## Crystals that contain silicon: density, bulk modulus and Poisson's ratio

The table lists the density, bulk modulus and Poisson's ratio of 11 crystals that contain silicon, calculated with rigid-ion Morse in LAMMPS.

| crystal | density (g/cm³) | bulk modulus (GPa) | Poisson's ratio |
|---|---|---|---|
| SiSn3O8 (P2/m) | 6.4 | 232 | 0.287 |
| SiSn3O8 (Immm) | 6.4 | 226 | 0.283 |
| SiGeSn2O8 (P2_1) | 6.2 | 248 | 0.272 |
| SiGe2SnO8 (Cmmm) | 6.0 | 265 | 0.263 |
| Si2GeSnO8 (P-1) | 5.5 | 274 | 0.284 |
| Zr2TiSiO8 (I-4) | 5.1 | 247 | 0.315 |
| Mg2Zn2SiSnO8 (C2/m) | 5.0 | 154 | 0.311 |
| Ca2SiGeO6 (Fm-3m) | 4.6 | 224 | 0.281 |
| Mg2ZnSiO5 (Cmme) | 3.9 | 150 | 0.291 |
| MgZnSiO4 (Cm) | 3.8 | 119 | 0.382 |
| SiGeO4 (F-43m) | 2.4 | 123 | 0.350 |

In most pairs of crystals, the one with the higher Poisson's ratio has the lower bulk modulus. The trend fails for Zr2TiSiO8 against Ca2SiGeO6. With the higher Poisson's ratio (0.315 against 0.281), Zr2TiSiO8 has the higher bulk modulus (247 GPa against 224 GPa). Si2GeSnO8 is another exception: its Poisson's ratio is higher than that of SiGeSn2O8 (0.284 against 0.272), yet its bulk modulus of 274 GPa is higher than the 248 GPa of SiGeSn2O8. For the 6 crystals that contain tin, the Poisson's ratio averages 0.283. For the others it averages 0.324.